Results for point defects in crystals that contain silver: density of states near the Fermi level, maximum shift of a host atom, defect formation energy and outward shift of the neighbours

Calculated density of states near the Fermi level, maximum shift of a host atom, defect formation energy and outward shift of the neighbours (method r2SCAN, code unnamed) are tabulated for 15 point defects in crystals that contain silver.

| crystal | crystal structure | defect | DOS within 0.4 eV of the Fermi level (states/eV per atom) | max. shift of a host atom (Å) | defect formation energy (eV) | mean outward shift of neighbours (Å) |
|---|---|---|---|---|---|---|
| YMgAg | P-62m | Ag-on-Y antisite, cell of 27 atoms | 0.75 | 0.240 | 1.402 | −0.1 |
| AgMo3 | P2/m | Ag-on-Mo antisite (14-fold site), cell of 24 atoms | 0.71 | 0.108 | −0.600 | 0.0 |
| Ta2AgSb3 | P-4m2 | Sb vacancy (5-fold site), cell of 23 atoms | 0.57 | 0.126 | 3.512 | 0.1 |
| Ag2O | CdI2 type | Ag vacancy, cell of 26 atoms | 0.56 | 0.117 | 1.466 | 0.1 |
| ZrAg | P4/nmm | Ag vacancy, cell of 31 atoms | 0.55 | 0.069 | 1.048 | 0.0 |
| Ca2AgAuSb4 | P-4m2 | Au vacancy, cell of 31 atoms | 0.51 | 0.105 | 0.909 | 0.0 |
| TiAl2Ag | P4/mmm | Al vacancy, cell of 31 atoms | 0.47 | 0.110 | 1.753 | 0.0 |
| Ca2In8Ag | P4/mmm | Ca vacancy, cell of 32 atoms | 0.41 | 0.206 | 1.799 | −0.1 |
| Ag3BiTe4 | C2/m | Bi-on-Ag antisite (site 2 of 2), cell of 24 atoms | 0.38 | 0.380 | −0.447 | 0.1 |
| ScAgGe | P-62m | Ag-on-Ge antisite (next to 3 Ag and 6 Sc), cell of 27 atoms | 0.37 | 0.083 | 2.259 | 0.0 |
| AlAgTe2 | R-3m | Ag-on-Al antisite, cell of 52 atoms | 0.30 | 0.118 | 1.034 | 0.1 |
| Cu8Ag3AuSn4 | Cm | Au-on-Ag antisite (next to 2 Ag, 1 Au, 5 Cu and 4 Sn), cell of 32 atoms | 0.27 | 0.118 | −0.218 | 0.0 |
| Cu2Ag10Sn3Sb | Pm | Sb-on-Sn antisite (site 3 of 3), cell of 32 atoms | 0.23 | 0.046 | 0.084 | 0.0 |
| CsAgF3 | I4/mcm | Cs vacancy, cell of 29 atoms | 0.22 | 0.099 | 5.485 | 0.0 |
| In4AgSbSe8 | R3m | Se vacancy (next to 3 In and 1 Sb), cell of 27 atoms | 0.05 | 0.686 | 1.294 | −0.1 |

The Se vacancy in In4AgSbSe8 has the largest maximum shift of a host atom in the table (0.686 Å), and the Sb-on-Sn antisite in Cu2Ag10Sn3Sb has the smallest maximum shift of a host atom (0.046 Å). No systematic dependence of the outward shift of the neighbours on the maximum shift of a host atom is apparent. The Ag vacancy in Ag2O and the Au-on-Ag antisite in Cu8Ag3AuSn4 have nearly the same maximum shift of a host atom (0.117 Å and 0.118 Å) but clearly different outward shifts of the neighbours (0.1 Å and 0.0 Å). All defects are neutral. Energies refer to exchange of atoms with the pure elements.